## Mean nearest-neighbour distance and lattice parameter c of crystals with the wurtzite structure

The table lists the mean nearest-neighbour distance and lattice parameter c of 9 crystals with the wurtzite structure, calculated with r2SCAN+D3(BJ) in VASP.

| crystal | mean nearest-neighbour distance (Å) | c (Å) |
|---|---|---|
| InSb | 2.821 | 7.5725 |
| AlSb | 2.662 | 7.1500 |
| GaSb | 2.638 | 7.0952 |
| ZnTe | 2.631 | 7.0583 |
| CuI | 2.583 | 6.9501 |
| CuBr | 2.425 | 6.5444 |
| BeSe | 2.223 | 5.9773 |
| AsS | 2.220 | 5.1226 |
| MgO | 1.959 | 4.9595 |

Every crystal holds the same position in the ranking by lattice parameter c as in the ranking by mean nearest-neighbour distance. With 7.5725 Å, InSb shows the largest lattice parameter c of the crystals listed, whereas MgO shows the smallest lattice parameter c, 4.9595 Å. Replacing one element by its heavier group homologue, as in AlSb 7.1500 Å, GaSb 7.0952 Å, InSb 7.5725 Å, changes the lattice parameter c in no single direction. For the 3 crystals that contain antimony, the lattice parameter c averages 7.2726 Å. The other crystals average 6.1020 Å.